Below are 8 crystals of space group Cmmm. For each, Debye temperature and mean nearest-neighbour distance were computed with PET-OMat-S in UPET.

| crystal | elastic Debye temperature (K) | mean nearest-neighbour distance (Å) |
|---|---|---|
| MnPd7 | 285 | 2.745 |
| Fe2NiW2 | 359 | 2.562 |
| Ti3NiSi8 | 606 | 2.512 |
| CoNi2RuSi8 | 410 | 2.346 |
| Hf3CN2 | 505 | 2.279 |
| NbAl3C4 | 758 | 2.145 |
| TaNbO4 | 510 | 2.036 |
| ZrGeO4 | 619 | 1.963 |

- Sort the rows by mean nearest-neighbour distance, and the Debye temperature mostly falls.
- One exception is Ti3NiSi8. Its mean nearest-neighbour distance is larger than that of Hf3CN2, 2.512 Å against 2.279 Å. Yet its Debye temperature is higher, 606 K against 505 K.
- The Debye temperature ranges from 285 K for MnPd7 to 758 K for NbAl3C4.